Below you will find 7 crystals of space group C2. Their band gaps were calculated with r2SCAN+D3(BJ), and the unnamed code was the program used. As a preparation step, all crystal structures were relaxed with PBEsol. Strictly speaking, the mean atomic mass is not a result of these calculations but a value that follows from the formula.

```
crystal      mean atomic mass (u)  band gap (eV)
Al3InAs2N2                     47            1.4
Al3InSb2As2                    74            1.5
Al3InAs2P2                     51            1.9
Zn5Se2S3                       58            2.4
Na8TiSn3O12                    32            3.4
Na8Ti3SnO12                    27            3.5
Na4TiSnO6                      30            3.5
```

As a general pattern, the mean atomic mass tends to be lower where the band gap is larger. Some crystals may not follow it. Looking closely, Zn5Se2S3 and Al3InAs2N2 do not fit the pattern. The band gap is 2.4 eV for Zn5Se2S3 and 1.4 eV for Al3InAs2N2, while the mean atomic mass is 58 u for Zn5Se2S3 and 47 u for Al3InAs2N2, so the mean atomic mass of Zn5Se2S3 is higher.